### Band gaps in a set of crystals that contain magnesium

For 11 crystals that contain magnesium, the band gaps were calculated with PBE0@PBE using GPAW 26.7.0. The results are collected in the following table. Structural relaxation had been performed separately, with PBE, before the values reported here were computed. The column for mean atomic mass requires no calculation, since it is determined by the chemical formula.

```
crystal            mean atomic mass (u)  band gap (eV)
MgCd2Te2Se (P3m1)                  97.2            1.9
Mg2ZnAsP (P3m1)                    44.0            1.9
MgCd3Se4 (P3m1)                    84.7            2.4
MgCd2O3 (P-3m1)                    49.5            2.5
MgCdTe2 (R3m)                      98.0            2.6
MgZnO2 (C2/c)                      30.4            4.5
Mg2Ga2O5 (P2_1/m)                  29.8            5.0
Ba2MgWO6 (Fm-3m)                   57.9            5.3
MgWH2O5 (P-1)                      32.2            7.2
CaMgSi2O6 (C2/c)                   21.7            7.5
Ca3MgF8 (Pm-3m)                    24.7            9.4
```

Averaged over the 4 crystals that contain cadmium, the band gap is 2.4 eV. The average for the other crystals is 5.8 eV. The mean atomic mass and the band gap show a broad tendency to run in opposite directions. Crystals with a higher mean atomic mass mostly have a smaller band gap. A counterexample is provided by MgCdTe2 and Mg2ZnAsP. The former has the higher mean atomic mass, 98.0 u as opposed to 44.0 u, but the larger band gap, 2.6 eV as opposed to 1.9 eV. The comparison between Ba2MgWO6 and MgZnO2 yields an additional exception, since Ba2MgWO6 combines the higher mean atomic mass (57.9 u versus 30.4 u) with a band gap that is larger than that of MgZnO2 (5.3 eV versus 4.5 eV).